**The minimum direct gap and formation energy of crystals that contain sodium**

I ran PBEsol calculations in Quantum ESPRESSO for 10 crystals that contain sodium, and the table below gives the minimum direct gap and formation energy that came out of them. The mean atomic mass is listed only for reference, since it follows from the formula rather than from the calculations.

```
crystal     structure  minimum direct gap (eV)  formation energy (eV/atom)  mean atomic mass (u)
Na2FeO3        Cmc2_1                    0.325                       -1.47                  25.0
NaAgH2O2         Pma2                    1.371                       -0.92                  27.5
NaP3             R-3m                    0.766                        0.31                  29.0
NaGeNO         Pca2_1                    2.957                       -1.12                  31.4
Na3AlSiSe        Ima2                    0.920                       -0.38                  33.8
Na3ZnCl5       I4/mcm                    3.706                       -1.55                  34.6
NaLiHfMoO6         R3                    2.317                       -2.51                  40.0
Na2TaNbO6       Fm-3m                    1.925                       -2.62                  41.6
Na2CdSnS4       I-42m                    2.062                       -0.77                  50.7
NaLa2TaO6      P2_1/c                    4.151                       -3.15                  57.8
```

The mean atomic mass and the minimum direct gap broadly go together here, so that a higher mean atomic mass usually comes with a larger minimum direct gap. Na2TaNbO6 and NaGeNO go against the trend. With a mean atomic mass of 41.6 u, Na2TaNbO6 lies above NaGeNO at 31.4 u, while its minimum direct gap is smaller, at 1.925 eV against 2.957 eV. A further case is Na2CdSnS4 set against Na3ZnCl5. Even though the mean atomic mass of Na2CdSnS4 (50.7 u) is higher than that of Na3ZnCl5 (34.6 u), its minimum direct gap is smaller, at 2.062 eV compared with 3.706 eV for Na3ZnCl5. The largest minimum direct gap belongs to NaLa2TaO6 and the smallest minimum direct gap belongs to Na2FeO3, with values of 4.151 eV and 0.325 eV. Keep in mind that these calculations say nothing about whether every one of these crystals can be made, and some are known only on paper.